### Densities of states near the Fermi level computed for crystals of three elements

The table lists densities of states near the Fermi level for 9 crystals of three elements, calculated with r2SCAN+rVV10 in VASP. The mean atomic mass is derived from the composition alone, not from the calculations.

| crystal | DOS within 0.2 eV of the Fermi level (states/eV per atom) | mean atomic mass (u) |
|---|---|---|
| ZrTiN2 (P-6m2) | 0.28 | 42 |
| LaIrGe3 (I4mm) | 0.28 | 110 |
| SiPbC2 (Pmm2) | 0.30 | 65 |
| Cu2NF (P-4m2) | 0.31 | 40 |
| AlBN2 (P-3m1) | 0.35 | 16 |
| ZnFeSe2 (P-4m2) | 0.37 | 70 |
| ZrHfSi2 (Pmmm) | 0.40 | 81 |
| TaMoSe4 (Cm) | 0.50 | 99 |
| VRuSi (half-Heusler) | 1.42 | 60 |

The density of states near the Fermi level and the mean atomic mass do not follow each other in any clear way here. Averaged over the 3 crystals that contain silicon, the density of states near the Fermi level is 0.71 states/eV per atom. The remaining entries average 0.35 states/eV per atom.